**Computed surface energy and mean nearest-neighbour distance for films with (11-20) faces**

The table below holds the surface energy and mean nearest-neighbour distance of 9 films with (11-20) faces, obtained from PET-OMAD-S calculations performed in UPET.

```
crystal             crystal structure    film  surface energy (J/m²)  mean nearest-neighbour distance (Å)
Nb4C3(11-20)                     R-3m   4.7 Å                    3.2                                2.082
ScAlN2(11-20)                    P3m1  10.0 Å                    1.5                                1.904
MgZn3O4(11-20)                   P3m1   6.5 Å                    1.1                                1.902
SrCuP(11-20)                 P6_3/mmc   8.3 Å                    1.0                                2.484
BiP(11-20)                        R3m  10.2 Å                    0.7                                2.655
AlGa2In2As5(11-20)                R3m   6.2 Å                    0.6                                2.501
GaIn2As3(11-20)                  P3m1   8.6 Å                    0.5                                2.535
MgSe(11-20)                  wurtzite   4.2 Å                    0.4                                2.509
ZnHgTeSe(11-20)                   R3m   4.4 Å                    0.1                                2.495
```

The highest surface energy belongs to Nb4C3(11-20) (3.2 J/m²), the lowest to ZnHgTeSe(11-20) (0.1 J/m²). A larger mean nearest-neighbour distance mostly goes with a lower surface energy. Compared with ZnHgTeSe(11-20), BiP(11-20) has a larger mean nearest-neighbour distance, 2.655 Å against 2.495 Å, and nevertheless a higher surface energy, 0.7 J/m² against 0.1 J/m².